Films that contain arsenic and their calculated electron affinity, minimum direct gap and ionisation energy

For this part of the work we calculated the electron affinity, minimum direct gap and ionisation energy of 7 films that contain arsenic, using revPBE+D3(BJ) as implemented in CP2K, and the results are collected in the table below. The structures used here were relaxed beforehand with PBE.

```
crystal             crystal structure                    film  electron affinity (eV)  minimum direct gap (eV)  ionisation energy (eV)
GaIn4Sb3As2(11-20)                R3m                   9.0 Å                   3.929                      0.7                     4.6
Ga2SbAs(11-20)                   P3m1                   4.2 Å                   3.498                      1.6                     5.1
In5AsP4(100)                    I-4m2                   4.2 Å                   3.479                      1.8                     5.2
Sr3Ca6BiAs2P3(110)                  –  9 Å, As at the surface                   3.104                      0.5                     3.3
GaInAsN(11-20)                   P3m1                   3.7 Å                   3.671                      1.4                     5.0
InAs(110)                 zinc blende                   8.7 Å                   4.001                      0.9                     4.9
Al2AsP(11-20)                     R3m                   4.0 Å                   3.599                      2.3                     5.8
```

No consistent trend links the electron affinity to the minimum direct gap across these crystals. The mean electron affinity of the 3 crystals that contain phosphorus is 3.394 eV. The crystals that remain have a mean electron affinity of 3.775 eV. The largest electron affinity in the table belongs to InAs(110) (4.001 eV), and the smallest to Sr3Ca6BiAs2P3(110) (3.104 eV).